Below you'll find 9 point defects in crystals that contain lutetium with their maximum shift of a host atom and density of states near the Fermi level. These are calculated values. The method was PBEsol, run in VASP.

| crystal | crystal structure | defect | max. shift of a host atom (Å) | DOS within 0.4 eV of the Fermi level (states/eV per atom) |
|---|---|---|---|---|
| LuAl2 | cubic Laves | Lu vacancy, cell of 23 atoms | 0.16 | 0.44 |
| LuGa3 | Cu3Au type | Ga-on-Lu antisite, cell of 32 atoms | 0.05 | 0.35 |
| LuMgGa3In3 | P-4m2 | Mg-on-Ga antisite (next to 2 Ga, 6 In, 2 Lu and 2 Mg), cell of 32 atoms | 0.15 | 0.43 |
| LuMg6Sc | P-6m2 | Mg vacancy (site 2 of 2), cell of 23 atoms | 0.24 | 0.82 |
| LuH2 | fluorite | Lu vacancy, cell of 23 atoms | 0.14 | 0.18 |
| LuAlNiRe | F-43m | Al vacancy, cell of 31 atoms | 0.04 | 0.91 |
| Lu2AgIrBi2 | R3m | Ir vacancy, cell of 23 atoms | 0.16 | 0.23 |
| Sr2Lu2P2C | P-6m2 | C-on-P antisite, −0.75% biaxial strain in the (0001) plane, cell of 28 atoms | 0.17 | 0.49 |
| Lu2Pd2Pb | P4/mbm | Pd vacancy, cell of 29 atoms | 0.11 | 0.53 |

Maximum shift of a host atom and density of states near the Fermi level don't seem to be related here in any clear way. For maximum shift of a host atom, the Mg vacancy in LuMg6Sc is at the top with 0.24 Å. The Al vacancy in LuAlNiRe is at the bottom with 0.04 Å.